## Computed formation energy and net spin moment per atom for a set of crystals of space group Pm that contain phosphorus

We start with 10 crystals of space group Pm that contain phosphorus. Their formation energy and net spin moment per atom were calculated with PBE in GPAW, and the table shows the results. The column with the mean atomic mass follows from the formula alone, not from the calculations.

\begin{tabular}{lrrr}
\hline
crystal & formation energy (eV/atom) & net moment per atom (μB) & mean atomic mass (u) \\
\hline
FeMoBiP & 0.039 & 0.3 & 97.9 \\
Fe3Ir3AsP2 & -0.200 & 0.7 & 97.9 \\
FeMoPbP & 0.030 & 0.2 & 97.5 \\
FeMoSbP & -0.156 & 0.3 & 76.1 \\
Fe3Rh3AsP2 & -0.389 & 0.7 & 68.1 \\
CeYZn2Cu2P4 & -0.776 & 0.1 & 61.1 \\
Mn3Co4WP4 & -0.569 & 0.8 & 59.0 \\
Fe3Co3AsP2 & -0.373 & 0.7 & 53.5 \\
Fe3Ni3AsP2 & -0.368 & 0.4 & 53.4 \\
FeNiP & -0.485 & 0.4 & 48.5 \\
\hline
\end{tabular}

Of all the crystals in the table, FeMoBiP has the highest formation energy, at 0.039 eV/atom, and CeYZn2Cu2P4 the lowest formation energy, at -0.776 eV/atom. If you sort the table by mean atomic mass, you will find that a higher mean atomic mass generally means a higher formation energy. Look at CeYZn2Cu2P4 and Fe3Ni3AsP2 to see that the rule is not strict: CeYZn2Cu2P4 has a higher mean atomic mass (61.1 u against 53.4 u), but a lower formation energy (-0.776 eV/atom against -0.368 eV/atom). Taking the mean formation energy of the 3 crystals that contain molybdenum gives -0.029 eV/atom, and the same mean for all the others gives -0.451 eV/atom.